### A computational survey of change in volume per atom, maximum gap near the Fermi level and substitution energy in lutetium-doped crystals

The table gives the change in volume per atom, maximum gap near the Fermi level and substitution energy of 9 lutetium-doped crystals, all of which I computed at the r2SCAN level using the unnamed plane-wave code.

| crystal | crystal structure | defect | change in volume (%) | max. gap near the Fermi level (eV) | substitution energy (eV) |
|---|---|---|---|---|---|
| Ba3MoO6 | C2/m | Lu-doped, cell of 40 atoms | −2.784 | 2.08 | −2.551 |
| ScSbO4 | I-4 | Lu-doped, cell of 48 atoms | 1.376 | 4.27 | 0.016 |
| SrSc2O4 | Cmcm | Lu-doped, cell of 42 atoms | 1.022 | 3.27 | 0.163 |
| BaTiO3 | R3m | Lu-doped, cell of 45 atoms | −0.960 | 2.58 | 0.209 |
| CaMgZn4As4 | P2/m | Lu-doped, cell of 40 atoms | −0.503 | 0.39 | 0.863 |
| Sr3V2O8 | R-3m | Lu-doped, cell of 26 atoms | −2.436 | 3.49 | 1.016 |
| CsCaH3 | R-3m | Lu-doped, −1% biaxial strain in the (111) plane, cell of 35 atoms | −0.784 | 3.31 | 1.087 |
| MoO3 | P2_1/c | Lu-doped, cell of 32 atoms | 6.148 | 0.82 | 2.499 |
| LiNbO3 | R3c | Lu-doped, cell of 40 atoms | 2.516 | 2.60 | 3.668 |

In these data, knowing the substitution energy of a crystal says little about its maximum gap near the Fermi level.

The energies I report are for neutral defects, where the exchanged atoms come from or go to the pure elements.